Density, volume per atom and formation energy for a set of crystals of space group I4/mmm that contain germanium

For 10 crystals of space group I4/mmm that contain germanium, the density, volume per atom and formation energy were calculated with PBE, using the unnamed plane-wave code. The values are collected below. Mean atomic masses are given for comparison. They follow from the formula and are not an output of the calculations.

```json
[
  {"crystal": "Ge2BC2", "density (g/cm³)": 4.782, "volume per atom (Å³)": 12.507, "mean atomic mass (u)": 36.0, "formation energy (eV/atom)": 0.882},
  {"crystal": "YScGe", "density (g/cm³)": 4.889, "volume per atom (Å³)": 23.377, "mean atomic mass (u)": 68.8, "formation energy (eV/atom)": -0.755},
  {"crystal": "Ge6SnSe7", "density (g/cm³)": 5.524, "volume per atom (Å³)": 23.778, "mean atomic mass (u)": 79.1, "formation energy (eV/atom)": -0.233},
  {"crystal": "Zr3GeO8", "density (g/cm³)": 6.077, "volume per atom (Å³)": 10.799, "mean atomic mass (u)": 39.5, "formation energy (eV/atom)": -2.685},
  {"crystal": "SrPd2Ge2", "density (g/cm³)": 7.238, "volume per atom (Å³)": 20.452, "mean atomic mass (u)": 89.1, "formation energy (eV/atom)": -0.705},
  {"crystal": "HfGe3O8", "density (g/cm³)": 7.330, "volume per atom (Å³)": 9.900, "mean atomic mass (u)": 43.7, "formation energy (eV/atom)": -1.469},
  {"crystal": "CeCu2Ge2", "density (g/cm³)": 7.734, "volume per atom (Å³)": 17.713, "mean atomic mass (u)": 82.5, "formation energy (eV/atom)": -0.501},
  {"crystal": "NbGe2", "density (g/cm³)": 7.960, "volume per atom (Å³)": 16.561, "mean atomic mass (u)": 79.4, "formation energy (eV/atom)": -0.278},
  {"crystal": "GdNi2Ge2", "density (g/cm³)": 8.440, "volume per atom (Å³)": 16.523, "mean atomic mass (u)": 84.0, "formation energy (eV/atom)": -0.689},
  {"crystal": "WGe2", "density (g/cm³)": 11.798, "volume per atom (Å³)": 15.439, "mean atomic mass (u)": 109.7, "formation energy (eV/atom)": 0.073}
]
```

The density ranges from 4.782 g/cm³ for Ge2BC2 up to 11.798 g/cm³ for WGe2. Crystals with a higher density mostly have a higher mean atomic mass as well, though not in every case. NbGe2 and SrPd2Ge2 go the other way. Although the density of NbGe2 is higher (7.960 g/cm³ versus 7.238 g/cm³), its mean atomic mass of 79.4 u is lower than the 89.1 u found for SrPd2Ge2. Although SrPd2Ge2 has heavier atoms than NbGe2, it is the less dense crystal. Each atom in SrPd2Ge2 occupies 20.452 Å³, while in NbGe2 it occupies 16.561 Å³. With density equal to mean atomic mass divided by volume per atom, that accounts for the result. For SrPd2Ge2 the density is 7.238 g/cm³ and the mean atomic mass 89.1 u. For HfGe3O8 the density is about the same, 7.330 g/cm³, but the mean atomic mass is 43.7 u.

Densities calculated with PBE are usually slightly too low, because the volumes come out slightly larger than measured.